### Table of formation energy and mean nearest-neighbour distance for crystals of space group P3m1

Listed here are 9 crystals of space group P3m1 and their formation energy and mean nearest-neighbour distance, each value calculated by VASP with r2SCAN+rVV10.

| crystal | formation energy (eV/atom) | mean nearest-neighbour distance (Å) |
|---|---|---|
| Ge2BiSbTe5 | −0.123 | 2.9974 |
| AlAgSb2Te5 | −0.182 | 2.9242 |
| Ga2GeBi2Te7 | −0.176 | 2.9180 |
| ScInGe2Te5 | −0.491 | 2.9050 |
| Ti4Te7Se | −0.777 | 2.7553 |
| NbWTe3S | −0.427 | 2.6654 |
| ReWTeSe3 | −0.265 | 2.5573 |
| Nb2TeS3 | −1.067 | 2.5284 |
| NbMoSe3S | −0.924 | 2.5241 |

The mean nearest-neighbour distance of Ge2BiSbTe5, 2.9974 Å, is the largest in the table. That of NbMoSe3S, 2.5241 Å, is the smallest. Formation energy tends to be higher where mean nearest-neighbour distance is larger. One exception: the mean nearest-neighbour distance of ScInGe2Te5 is larger than that of ReWTeSe3, 2.9050 Å against 2.5573 Å, yet its formation energy, −0.491 eV/atom, is lower than −0.265 eV/atom.